The table below gives the effective electron mass and band gap of 8 crystals of space group P-3m1 that contain oxygen, calculated with r2SCAN in VASP 6.6.1. All structures had first been relaxed with PBE, and the calculations were made on those. The mean atomic mass follows from the formula alone and was not calculated.

```
crystal    electron mass (mₑ)  mean atomic mass (u)  band gap (eV)
ScAlCu2O4               0.609                    33            2.1
SnSiO4                  0.475                    35            2.2
AlGaCu2O4               0.539                    36            1.5
LuYAl2O6                0.397                    41            4.3
LaYGa2O6                0.381                    46            3.0
Zr2HfO6                 0.968                    51            3.9
LuYO3                   0.839                    62            4.7
Lu2Ge2O5                0.439                    64            1.0
```

There is no evident connection between the band gap and the mean atomic mass among these crystals. Taking separately the 3 crystals that contain yttrium, I find a mean band gap of 4.0 eV, compared with 2.1 eV for the other crystals.